Results for crystals that contain tin: minimum direct gaps

Using LDA in SIESTA 5.4.2, we computed the minimum direct gaps of 8 crystals that contain tin. The table summarizes these results. The crystal structures were relaxed beforehand with r2SCAN+rVV10. The mean atomic mass column requires no calculation. The formula alone determines it.

<table>
<tr><th>crystal</th><th>structure</th><th>mean atomic mass (u)</th><th>minimum direct gap (eV)</th></tr>
<tr><td>CaZnSn2O4</td><td>P4mm</td><td>50.9</td><td>1.836</td></tr>
<tr><td>SnBiSbTe4</td><td>R-3m</td><td>137.1</td><td>0.380</td></tr>
<tr><td>ZnCdSn2O4</td><td>P4mm</td><td>59.9</td><td>1.233</td></tr>
<tr><td>Sn3Bi6Te11Se</td><td>Cm</td><td>147.3</td><td>0.522</td></tr>
<tr><td>Sn3Sb6Te11Se</td><td>Cm</td><td>122.3</td><td>0.259</td></tr>
<tr><td>SnPb5O8</td><td>P-1</td><td>91.6</td><td>2.363</td></tr>
<tr><td>Sc6Sn3Te11Se</td><td>Cm</td><td>100.4</td><td>0.721</td></tr>
<tr><td>HfPt2SnSe8</td><td>P2/m</td><td>109.9</td><td>0.703</td></tr>
</table>

- At 2.363 eV, SnPb5O8 shows the largest minimum direct gap of the set. Sn3Sb6Te11Se shows the smallest, with 0.259 eV.
- In most cases, the crystals with a larger minimum direct gap have a lower mean atomic mass.
- Compare Sn3Bi6Te11Se with Sn3Sb6Te11Se. The minimum direct gap is larger for Sn3Bi6Te11Se (0.522 eV against 0.259 eV). The mean atomic mass is higher for Sn3Bi6Te11Se (147.3 u against 122.3 u).